Table of lattice parameter a, effective hole mass and density: crystals of space group P-4m2 that contain phosphorus

Calculated with PBEsol in VASP: lattice parameter a, effective hole mass and density of 13 crystals of space group P-4m2 that contain phosphorus.

```
crystal     a (Å)  hole mass (mₑ)  density (g/cm³)
CdSiP2       3.78           0.212              4.0
AlGa7P8      3.85           0.226              3.9
Ga6AsP5      3.87           0.189              4.4
Al3CuP2Se2   3.89           0.511              3.6
Al6AsP5      3.89           0.336              2.6
Ga3AsP2      3.90           0.170              4.6
AlGaIn2P4    4.00           0.205              4.1
Al3InAs2P2   4.01           0.250              3.7
GaInAsP      4.07           0.075              5.0
Li2Zn2AsP    4.08           0.184              4.3
In6AsP5      4.18           0.082              4.9
RbMgInP2     4.36           0.720              3.2
ZrPCl        4.44           0.915              4.2
```

- ZrPCl has the largest effective hole mass in the table, 0.915 mₑ. GaInAsP has the smallest, 0.075 mₑ.
- Crystals with a larger effective hole mass mostly have a lower density.
- The tendency does not always hold. For ZrPCl, the effective hole mass is larger than for Al3InAs2P2 (0.915 mₑ against 0.250 mₑ), and still its density is higher (4.2 g/cm³ against 3.7 g/cm³).
- Averaged over the 7 crystals that contain arsenic, the effective hole mass comes to 0.184 mₑ. Over the others it comes to 0.465 mₑ.
- Only one element changes in the series Al6AsP5 0.336 mₑ, Ga6AsP5 0.189 mₑ, In6AsP5 0.082 mₑ. The effective hole mass falls at every step down the group.